## Computed mean nearest-neighbour distance, density and maximum atomic spin moment for a set of crystals of four elements

The table below summarises the mean nearest-neighbour distance, density and maximum atomic spin moment of 8 crystals of four elements. All values were obtained from PBE calculations performed in VASP.

```
crystal            mean nearest-neighbour distance (Å)  density (g/cm³)  max. spin moment of an atom (μB)
Sr3ZrRuO7 (I4mm)                                 2.164             5.45                             1.510
HfTi2NbO8 (C222)                                 1.993             5.36                             0.279
Li2VGaO4 (P2/m)                                  2.047             4.49                             1.800
ZnFe6HgC2 (Fm-3m)                                2.075             9.22                             1.489
ZnFeRuGe (I4/mmm)                                2.530             9.22                             1.635
CoNi2RuSi4 (Pm)                                  2.320             6.47                             0.284
MnGaPtRu (F-43m)                                 2.643            12.29                             3.452
K2LiFeF6 (P-3m1)                                 2.161             2.83                             4.121
```

A higher density is, for the most part, accompanied by a larger mean nearest-neighbour distance. Comparing HfTi2NbO8 with K2LiFeF6 illustrates a departure from the trend. With a density of 5.36 g/cm³ against 2.83 g/cm³, HfTi2NbO8 might be expected to follow the pattern, yet its mean nearest-neighbour distance of 1.993 Å is smaller than the 2.161 Å found for K2LiFeF6. Values of the density range from 2.83 g/cm³ for K2LiFeF6 to 12.29 g/cm³ for MnGaPtRu.